# Results for crystals that contain sulfur: electronic permittivity and minimum optical phonon frequency

Below are the electronic permittivity and minimum optical phonon frequency of 16 crystals that contain sulfur. They were calculated with VASP 6.6.1, using PBEsol.

| crystal | structure | electronic relative permittivity | min. optical phonon at Γ (cm⁻¹) |
|---|---|---|---|
| MgPbS2 | Pmmn | 9.608 | -75.4 |
| BaWS4 | I4_1/a | 6.121 | -26.3 |
| Cs2S | P6_3/mmc | 4.531 | 18.1 |
| ZnAg2SiS4 | I-4 | 6.870 | 31.6 |
| MgZn2CdS4 | Cm | 5.548 | 50.4 |
| BaCuSF | P4/nmm | 5.748 | 54.7 |
| Ga2SeS | Pmn2_1 | 8.088 | 57.0 |
| KYSO | Pmm2 | 3.543 | 58.5 |
| Mg3SeS2 | P-6m2 | 6.047 | 59.7 |
| Ba2SO | R-3m | 4.917 | 64.3 |
| MgZn2S3 | Imm2 | 5.326 | 87.2 |
| TaCu3S4 | P-43m | 6.395 | 90.4 |
| TiPbSO2 | P4mm | 9.002 | 107.6 |
| Li2SO4 | Cmcm | 2.611 | 113.4 |
| Al2CS | I-42d | 6.703 | 183.4 |
| Be4S3O | P-43m | 5.271 | 238.3 |

The minimum optical phonon frequency showed no clear dependence on electronic permittivity across the table. The calculated electronic permittivity was highest for MgPbS2 (9.608) and lowest for Li2SO4 (2.611). The electronic permittivity of MgZn2S3 (5.326) was close to that of Be4S3O (5.271). Their minimum optical phonon frequency, however, was clearly different, at 87.2 cm⁻¹ and 238.3 cm⁻¹. For the phonon frequencies below, imaginary modes were recorded with a negative sign. The presence of such a mode showed that the structure did not correspond to a stable form.